Transverse speed of sound, Young's modulus and volume per atom of crystals of space group C2/m that contain selenium

Below are transverse speed of sound, Young's modulus and volume per atom of 13 crystals of space group C2/m that contain selenium, calculated with PET-MAD-S 1.6 using UPET 0.3.1. The mean atomic mass is not a computed result, it follows from the formula.

```json
[
  {"crystal": "Sn8Se5S3", "mean atomic mass (u)": 90.0, "transverse speed of sound (km/s)": 2.2, "Young's modulus (GPa)": 67, "volume per atom (Å³)": 26.39},
  {"crystal": "Pb6Te3Se2S", "mean atomic mass (u)": 151.3, "transverse speed of sound (km/s)": 1.7, "Young's modulus (GPa)": 56, "volume per atom (Å³)": 31.82},
  {"crystal": "Mg6Te4SeS", "mean atomic mass (u)": 63.9, "transverse speed of sound (km/s)": 2.8, "Young's modulus (GPa)": 86, "volume per atom (Å³)": 23.87},
  {"crystal": "W5Se8", "mean atomic mass (u)": 119.3, "transverse speed of sound (km/s)": 2.1, "Young's modulus (GPa)": 114, "volume per atom (Å³)": 19.76},
  {"crystal": "Pb5Te4Se", "mean atomic mass (u)": 162.5, "transverse speed of sound (km/s)": 1.6, "Young's modulus (GPa)": 52, "volume per atom (Å³)": 34.01},
  {"crystal": "Pb6Te2SeS3", "mean atomic mass (u)": 139.5, "transverse speed of sound (km/s)": 1.7, "Young's modulus (GPa)": 61, "volume per atom (Å³)": 29.90},
  {"crystal": "Sn6Te2Se3S", "mean atomic mass (u)": 103.0, "transverse speed of sound (km/s)": 1.9, "Young's modulus (GPa)": 57, "volume per atom (Å³)": 28.70},
  {"crystal": "Pb4TeSe2S", "mean atomic mass (u)": 143.3, "transverse speed of sound (km/s)": 1.7, "Young's modulus (GPa)": 58, "volume per atom (Å³)": 30.17},
  {"crystal": "AlGaSe3", "mean atomic mass (u)": 66.7, "transverse speed of sound (km/s)": 2.6, "Young's modulus (GPa)": 85, "volume per atom (Å³)": 22.45},
  {"crystal": "Pb4Te2SeS", "mean atomic mass (u)": 149.4, "transverse speed of sound (km/s)": 1.7, "Young's modulus (GPa)": 57, "volume per atom (Å³)": 31.55},
  {"crystal": "Pb3SeS2", "mean atomic mass (u)": 127.4, "transverse speed of sound (km/s)": 1.8, "Young's modulus (GPa)": 66, "volume per atom (Å³)": 27.67},
  {"crystal": "Pb8Te7Se", "mean atomic mass (u)": 164.4, "transverse speed of sound (km/s)": 1.6, "Young's modulus (GPa)": 52, "volume per atom (Å³)": 34.44},
  {"crystal": "Ge4Te3Se", "mean atomic mass (u)": 94.0, "transverse speed of sound (km/s)": 2.5, "Young's modulus (GPa)": 90, "volume per atom (Å³)": 25.57}
]
```

The 7 crystals that contain lead have a mean transverse speed of sound of 1.7 km/s, the others 2.4 km/s. Where the mean atomic mass is higher, the transverse speed of sound is mostly lower. An exception: W5Se8 has a higher mean atomic mass than Sn6Te2Se3S (119.3 u, 103.0 u), and still its transverse speed of sound is higher (2.1 km/s, 1.9 km/s).